Crystals of space group I-4m2: volume per atom, density and maximum atomic spin moment

Table entries give the volume per atom, density and maximum atomic spin moment for 9 crystals of space group I-4m2. These values come from PBE calculations carried out in VASP.

```json
[
  {"crystal": "NbMnN", "volume per atom (Å³)": 12.38, "density (g/cm³)": 7.237, "max. spin moment of an atom (μB)": 2.9},
  {"crystal": "GdNiRuSi2", "volume per atom (Å³)": 15.99, "density (g/cm³)": 7.750, "max. spin moment of an atom (μB)": 6.8},
  {"crystal": "MnMoN", "volume per atom (Å³)": 11.11, "density (g/cm³)": 8.212, "max. spin moment of an atom (μB)": 2.5},
  {"crystal": "ErNbO4", "volume per atom (Å³)": 14.88, "density (g/cm³)": 6.030, "max. spin moment of an atom (μB)": 2.9},
  {"crystal": "RbMnCuS2", "volume per atom (Å³)": 22.14, "density (g/cm³)": 4.022, "max. spin moment of an atom (μB)": 4.1},
  {"crystal": "MnFePd2", "volume per atom (Å³)": 14.47, "density (g/cm³)": 9.284, "max. spin moment of an atom (μB)": 3.8},
  {"crystal": "BaFeCuAs2", "volume per atom (Å³)": 21.47, "density (g/cm³)": 6.288, "max. spin moment of an atom (μB)": 2.7},
  {"crystal": "CaFeCoSb2", "volume per atom (Å³)": 20.67, "density (g/cm³)": 6.400, "max. spin moment of an atom (μB)": 1.7},
  {"crystal": "MnCdTeSe", "volume per atom (Å³)": 30.71, "density (g/cm³)": 5.055, "max. spin moment of an atom (μB)": 4.3}
]
```

- Where the density is higher, the volume per atom is mostly smaller.
- The tendency does not hold for CaFeCoSb2 and ErNbO4. Of the two, CaFeCoSb2 has the higher density, at 6.400 g/cm³ compared with 6.030 g/cm³. Its volume per atom, however, is larger: 20.67 Å³ compared with 14.88 Å³.
- A larger volume per atom does not make CaFeCoSb2 less dense than ErNbO4. The atoms of CaFeCoSb2 are heavier on average, 79.68 u compared with 54.03 u. Because density is mean atomic mass over volume per atom, the heavier atoms lead to the higher density.
- The volume per atom ranges from 11.11 Å³ for MnMoN to 30.71 Å³ for MnCdTeSe.

PBE usually overestimates volumes slightly. As a result, it gives densities that are slightly too low.